This table covers 8 films with (010) faces. For each crystal it gives mean nearest-neighbour distance and ionisation energy, as calculated with r2SCAN in GPAW 26.7.0.

```
crystal         crystal structure    film  mean nearest-neighbour distance (Å)  ionisation energy (eV)
CaF2(010)                  Pmc2_1  16.7 Å                                2.248                     8.3
MgCdHgTe3(010)               Imm2   4.6 Å                                2.750                     5.6
Al3As2P(010)                 Imm2   6.0 Å                                2.396                     5.8
ZnSiAsP(010)                   Cc   3.9 Å                                2.251                     5.8
Sr3P4(010)                   Fdd2  12.9 Å                                2.589                     3.3
AlIn2As2P(010)               Imm2  18.7 Å                                2.488                     5.2
InCuSeS(010)                   Cc   4.0 Å                                2.341                     5.6
Ga2InAs3(010)              Cmc2_1   7.1 Å                                2.447                     5.2
```

- The ionisation energy is highest for CaF2(010) (8.3 eV). It is lowest for Sr3P4(010) (3.3 eV).
- The table shows a tendency. As the ionisation energy grows, the mean nearest-neighbour distance mostly falls.
- One exception is MgCdHgTe3(010). Its ionisation energy of 5.6 eV exceeds the 5.2 eV of AlIn2As2P(010). Its mean nearest-neighbour distance, 2.750 Å, is nevertheless larger than the 2.488 Å of AlIn2As2P(010).
- In the table, 4 crystals contain phosphorus. Their mean ionisation energy is 5.0 eV, against 6.2 eV for the rest.